### Table of transverse speed of sound, formation energy, density and Young's modulus for crystals that contain copper

Listed are 16 crystals that contain copper. For each, transverse speed of sound, formation energy, density and Young's modulus were calculated with MACE-MPA-0, using MACE 0.3.16.

| crystal | transverse speed of sound (km/s) | formation energy (eV/atom) | density (g/cm³) | Young's modulus (GPa) |
|---|---|---|---|---|
| Al3CoCu (P3m1) | 4.1 | -0.3990 | 4.79 | 201 |
| Co2Cu (P-3m1) | 3.1 | 0.0712 | 8.94 | 225 |
| Hf2AlCuO6 (R3) | 2.9 | -2.9133 | 8.00 | 179 |
| LaYCu2O4 (P2/m) | 2.6 | -2.4809 | 5.08 | 96 |
| Al4NiCu (C2/m) | 2.6 | -0.2028 | 4.58 | 85 |
| NiCu4 (R-3m) | 2.5 | 0.0043 | 8.83 | 146 |
| MgCu2GeSe2S2 (C2) | 2.2 | -0.5470 | 4.31 | 58 |
| FeCuRe2 (Pmm2) | 2.2 | 0.2305 | 15.28 | 208 |
| AlCuPt (P3m1) | 2.1 | -0.3619 | 11.03 | 131 |
| Mn3Cu5Ag2 (P4/mmm) | 1.9 | 0.1395 | 8.27 | 85 |
| Ni3CuAg2Sn2 (Pm) | 1.8 | -0.0250 | 9.48 | 85 |
| Cu2SO (P-4m2) | 1.6 | -0.3783 | 5.21 | 39 |
| Cu2AuPdSn2 (I4mm) | 1.5 | -0.1795 | 10.23 | 66 |
| CuAuSn2 (Pnnm) | 1.5 | -0.1084 | 9.53 | 55 |
| YZn2Cu (Heusler) | 1.4 | -0.2293 | 6.66 | 36 |
| Cu2AgAuSn2 (P4/mmm) | 1.3 | -0.0201 | 9.83 | 48 |

A higher Young's modulus mostly goes with a higher transverse speed of sound. FeCuRe2 departs from the tendency relative to LaYCu2O4: Young's modulus 208 GPa against 96 GPa, transverse speed of sound 2.2 km/s against 2.6 km/s. Its transverse speed of sound is thus lower although its Young's modulus is higher. Mean transverse speed of sound: 2.9 km/s for the 4 crystals that contain aluminium, 2.0 km/s for the rest.